## Calculated ionisation energy, band gap and electron affinity for films that contain magnesium

Each of the 14 films that contain magnesium in the table was calculated with PBEsol in VASP 6.6.1, and the table gives the resulting ionisation energy, band gap and electron affinity.

| crystal | crystal structure | film | ionisation energy (eV) | band gap (eV) | electron affinity (eV) |
|---|---|---|---|---|---|
| Mg2AsCl(11-20) | R3m | 10.9 Å | 4.5 | 0.7 | 3.81 |
| Mg2ZnCdS4(11-20) | R-3m | 9.2 Å | 5.1 | 0.8 | 4.33 |
| KMgSb(10-10) | P6_3mc | 8.3 Å | 2.6 | 0.8 | 1.87 |
| MgPbO3(11-20) | R3c | 10.8 Å | 7.0 | 0.9 | 6.10 |
| Mg2CdO3(100) | C2/m | 13.2 Å | 4.8 | 1.7 | 3.07 |
| MgCdSe2(11-20) | R3m | 8.5 Å | 6.0 | 2.0 | 4.07 |
| Mg2Zn3Te5(010) | R3m | 8.7 Å | 5.5 | 2.2 | 3.35 |
| MgCd2S3(010) | Imm2 | 6.1 Å | 6.2 | 2.2 | 3.92 |
| Mg3TeSeS(11-20) | P3m1 | 6.4 Å | 5.6 | 2.3 | 3.30 |
| MgSiN2(110) | I-42d | 6.5 Å | 5.3 | 2.4 | 2.92 |
| MgZnCd2S4(11-20) | P3m1 | 6.0 Å | 6.1 | 2.4 | 3.73 |
| Mg3Se2S(010) | Cmc2_1 | 10.8 Å | 6.3 | 2.7 | 3.54 |
| MgSnO3(0001) | R-3 | 14.1 Å | 6.1 | 2.9 | 3.24 |
| MgWO4(110) | I4_1/amd | 9.5 Å | 7.3 | 3.9 | 3.37 |

Of all the entries, MgWO4(110) reaches the highest ionisation energy and KMgSb(10-10) the lowest, with 7.3 eV and 2.6 eV respectively. There is a general tendency for a larger band gap to go with a higher ionisation energy. The tendency does not hold for MgSiN2(110) and MgPbO3(11-20). Although the band gap of MgSiN2(110) is larger (2.4 eV compared with 0.9 eV), its ionisation energy of 5.3 eV is lower than the 7.0 eV of MgPbO3(11-20).